Each row of the table is one of 11 crystals of space group P3m1, and the columns give the effective hole mass, minimum direct gap and effective electron mass. All values come from calculations with HSE06, run in the unnamed plane-wave code. The crystal structures had been relaxed with r2SCAN before these calculations were made.

| crystal | hole mass (mₑ) | minimum direct gap (eV) | electron mass (mₑ) |
|---|---|---|---|
| GaAgO2 | 2.38 | 2.80 | 0.273 |
| CaTiN2 | 0.66 | 3.20 | 1.890 |
| TiZnN2 | 0.41 | 2.49 | 1.659 |
| TiCdN2 | 0.41 | 1.69 | 0.316 |
| Al6SbAs3P2 | 0.29 | 1.21 | 0.384 |
| GaB2P3 | 0.28 | 2.06 | 0.319 |
| Al3SbAsP | 0.26 | 1.38 | 0.327 |
| B3SbAsP | 0.24 | 2.21 | 0.308 |
| AlGaSbP | 0.19 | 0.88 | 0.193 |
| AlGaSbAs | 0.17 | 0.37 | 0.077 |
| AlGa2InSb4 | 0.12 | 0.59 | 0.089 |

As a general tendency, the effective hole mass is larger where the minimum direct gap is larger. Compare B3SbAsP with Al6SbAs3P2. Although B3SbAsP has the larger minimum direct gap (2.21 eV, against 1.21 eV for Al6SbAs3P2), its effective hole mass of 0.24 mₑ is smaller than the 0.29 mₑ of Al6SbAs3P2. If the table is split into the 5 crystals that contain aluminium and the rest, the mean minimum direct gap is 0.89 eV for the first group and 2.41 eV for the second. CaTiN2 has the largest minimum direct gap in this set, 3.20 eV, while AlGaSbAs has the smallest, 0.37 eV.

The calculations say nothing about whether all of these crystals can be made, and a few of them exist only on paper.